Calculated maximum atomic spin moment, gap between filled and empty levels, maximum shift of a host atom and outward shift of the neighbours of hydrogen vacancies in crystals that contain hydrogen

For 15 hydrogen vacancies in crystals that contain hydrogen, the maximum atomic spin moment, gap between filled and empty levels, maximum shift of a host atom and outward shift of the neighbours were calculated with PBEsol, using GPAW, and are collected in the table.

| crystal | crystal structure | defect | max. spin moment of an atom (μB) | gap between filled and empty levels (eV) | max. shift of a host atom (Å) | mean outward shift of neighbours (Å) |
|---|---|---|---|---|---|---|
| BaHCl | P4/nmm | H vacancy, cell of 23 atoms | 0.03 | 0.2 | 0.03 | 0.03 |
| Sr2H2BrCl | P4mm | H vacancy, cell of 23 atoms | 0.04 | 0.7 | 0.03 | 0.03 |
| LiSrH3 | cubic perovskite | H vacancy, cell of 39 atoms | 0.03 | 0.0 | 0.04 | 0.01 |
| CsCaH3 | cubic perovskite | H vacancy, cell of 39 atoms | 0.03 | 0.2 | 0.04 | 0.03 |
| LiH | R-3m | H vacancy, −2.4% biaxial strain in the (111) plane, cell of 53 atoms | 0.03 | 0.7 | 0.04 | 0.04 |
| NaH | rock salt | H vacancy, cell of 53 atoms | 0.02 | 1.0 | 0.06 | 0.06 |
| BaLiH3 | cubic perovskite | H vacancy, cell of 39 atoms | 0.02 | 0.0 | 0.06 | 0.06 |
| Li4PH | C2/c | H vacancy, cell of 23 atoms | 0.03 | 0.0 | 0.08 | 0.07 |
| Cs2HF | R-3m | H vacancy, cell of 27 atoms | 0.01 | 0.5 | 0.10 | 0.10 |
| RbH | rock salt | H vacancy, cell of 31 atoms | 0.01 | 0.3 | 0.10 | 0.10 |
| CsRb3H4 | Pm-3m | H vacancy (next to 2 Cs and 4 Rb), cell of 31 atoms | 0.01 | 0.0 | 0.14 | 0.11 |
| AlH3 | Pnnm | H vacancy (site 2 of 4), cell of 47 atoms | 0.09 | 0.6 | 0.24 | 0.00 |
| CsKMnH6 | F-43m | H vacancy, cell of 35 atoms | 3.42 | 0.7 | 0.27 | 0.20 |
| LiHS | Pmc2_1 | H vacancy (site 1 of 2), cell of 23 atoms | 0.35 | 0.0 | 0.33 | 0.33 |
| LiAlH4 | Cmm2 | H vacancy (site 1 of 2), +0.75% biaxial strain in the (110) plane, cell of 47 atoms | 0.12 | 0.2 | 1.44 | 1.43 |

Where the maximum shift of a host atom is larger, the outward shift of the neighbours is usually larger too. An exception is seen for the H vacancy in AlH3 and the H vacancy in NaH: the H vacancy in AlH3 has the larger maximum shift of a host atom of the two (0.24 Å against 0.06 Å), yet its outward shift of the neighbours is smaller (0.00 Å against 0.06 Å). The H vacancy in LiAlH4 shows the largest outward shift of the neighbours of the table and the H vacancy in AlH3 the smallest.